Each of the 9 crystals that contain zinc below is given with its effective electron mass, effective hole mass, volume per atom and band gap. These were calculated with PW91 in VASP.

\begin{tabular}{lrrrr}
\hline
crystal & electron mass (mₑ) & hole mass (mₑ) & volume per atom (Å³) & band gap (eV) \\
\hline
K2ZnS2O6 (R-3m) & 0.535 & 6.9 & 14.27 & 3.762 \\
MgZnO2 (P4/mmm) & 0.229 & 0.8 & 9.88 & 1.488 \\
Zn4Si2GeSnN8 (P1) & 0.215 & 0.6 & 11.69 & 1.737 \\
Zn2SiSnN4 (Pc) & 0.179 & 0.5 & 12.19 & 1.184 \\
Mg2Zn4Se5S (P3m1) & 0.140 & 0.4 & 24.04 & 1.470 \\
Zn2CdHgS4 (P3m1) & 0.099 & 0.3 & 23.27 & 0.609 \\
Zn3TeSeS (P3m1) & 0.094 & 0.2 & 24.33 & 0.332 \\
ZnSe (zinc blende) & 0.090 & 0.2 & 23.56 & 1.143 \\
Zn6Te2Se3S (P3m1) & 0.084 & 0.2 & 24.89 & 0.331 \\
\hline
\end{tabular}

The volume per atom ranges from 9.88 Å³ for MgZnO2 to 24.89 Å³ for Zn6Te2Se3S. Crystals with a larger effective electron mass mostly have a smaller volume per atom. This does not hold for K2ZnS2O6 and Zn4Si2GeSnN8. K2ZnS2O6 has the larger effective electron mass of the two, 0.535 mₑ against 0.215 mₑ. Its volume per atom of 14.27 Å³ is larger than the 11.69 Å³ of Zn4Si2GeSnN8. Crystals that contain selenium, 4 of them, have a mean volume per atom of 24.20 Å³. The remaining ones have a mean of 14.26 Å³. With PW91, volumes usually come out slightly too large. The densities are therefore slightly too low.